### Crystals that contain aluminium: calculated density of states near the Fermi level and volume per atom

We calculated density of states near the Fermi level and volume per atom for 8 crystals that contain aluminium. The method was PW91, and the program was SIESTA 5.4.2. The mean atomic mass is not a result of the calculations. It follows from the formula.

\begin{tabular}{lrrrr}
\hline
crystal & structure & DOS within 0.2 eV of the Fermi level (states/eV per atom) & mean atomic mass (u) & volume per atom (Å³) \\
\hline
Al3Pt2 & P-3m1 & 0.18 & 94.2 & 16.468 \\
Al3Sb2N & I-4m2 & 0.18 & 56.4 & 21.971 \\
Al3Pd2 & P-3m1 & 0.24 & 58.8 & 16.482 \\
Al3Ni2 & P-3m1 & 0.26 & 39.7 & 13.884 \\
AlCo & CsCl type & 0.45 & 43.0 & 11.673 \\
AlRh & NiAs type & 0.73 & 64.9 & 14.349 \\
TiAlW & Fmm2 & 0.84 & 86.2 & 16.224 \\
Al3Cu2Ru5 & P2/m & 1.10 & 71.3 & 13.378 \\
\hline
\end{tabular}

As a tendency, a higher density of states near the Fermi level goes with a smaller volume per atom. The tendency does not hold for TiAlW and Al3Ni2. TiAlW has a higher density of states near the Fermi level (0.84 states/eV per atom vs. 0.26 states/eV per atom). Its volume per atom is nonetheless larger (16.224 Å³ vs. 13.884 Å³). In the series Al3Ni2 0.26 states/eV per atom, Al3Pd2 0.24 states/eV per atom, Al3Pt2 0.18 states/eV per atom, one element moves down a group. The density of states near the Fermi level falls at each step.